# Computed basal-plane phonon-limited resistivity at 300 K, electron mean free path at 300 K and mean nearest-neighbour distance of selected crystals of space group P-6m2

Calculations with PBEsol in the unnamed code were carried out for 9 crystals of space group P-6m2, and the resulting basal-plane phonon-limited resistivity at 300 K, electron mean free path at 300 K and mean nearest-neighbour distance are collected below.

```
crystal    basal-plane phonon-limited resistivity at 300 K (μΩ cm)  electron mean free path at 300 K (nm)  mean nearest-neighbour distance (Å)
Ti4AlInC2                                                        8                                   17.3                                 2.31
TiTaAlC                                                         17                                   10.6                                 2.30
Zr3MoN4                                                        129                                    1.7                                 2.22
TiTa3N4                                                         25                                    5.3                                 2.18
TiTa2N3                                                         21                                    7.9                                 2.18
ZrNb2MoN4                                                       37                                    3.0                                 2.18
Nb3VN4                                                          20                                   10.0                                 2.17
WMo3N4                                                          11                                    5.5                                 2.14
AlWC2                                                            9                                   16.5                                 2.02
```

Within this set, the basal-plane phonon-limited resistivity at 300 K cannot be inferred from the mean nearest-neighbour distance, as no clear relation between them is seen. At the ends of the range of the mean nearest-neighbour distance stand Ti4AlInC2 (2.31 Å) and AlWC2 (2.02 Å).